## Calculated band gap, mean nearest-neighbour distance and layer spacing of sheets that contain chlorine

Calculations with PBE+D3(BJ) in Quantum ESPRESSO yield the band gap, mean nearest-neighbour distance and layer spacing of 17 sheets that contain chlorine, which the table collects.

| crystal | form | band gap (eV) | mean nearest-neighbour distance (Å) | layer spacing (Å) |
|---|---|---|---|---|
| ZnCl2 | 5 layers | 3.9 | 2.289 | 5.39 |
| InSb2S4Cl | 2 layers | 1.6 | 2.552 | 5.59 |
| AlAgCl4 | 4 layers | 2.9 | 2.390 | 5.67 |
| CuCl2 | 4 layers | 0.0 | 2.284 | 5.74 |
| NaBiCl4 | 2 layers | 2.8 | 2.728 | 5.78 |
| InAgCl4 | 2 layers | 1.9 | 2.560 | 5.79 |
| ZnCdCl4 | 2 layers | 3.9 | 2.512 | 5.88 |
| AlCl3 | 3 layers | 5.3 | 2.331 | 5.88 |
| CdCl2 | turned 180°, Cl over a deeper Cl | 3.7 | 2.658 | 5.88 |
| LiBiCl4 | 3 layers | 2.9 | 2.631 | 5.91 |
| Mg2BrCl3 | 2 layers | 5.5 | 2.535 | 6.06 |
| BiTeCl | 2 layers | 1.1 | 2.970 | 6.28 |
| Cd2PCl | 2 layers | 0.0 | 2.547 | 6.88 |
| AlClO | 3 layers | 5.8 | 2.017 | 7.81 |
| InClO | 2 layers | 2.5 | 2.279 | 8.11 |
| In2BrClO2 | 2 layers | 2.1 | 2.302 | 8.42 |
| Al2PCl | 2 layers | 0.7 | 2.252 | 10.99 |

The mean nearest-neighbour distance does not follow the band gap in any recognisable way within this table.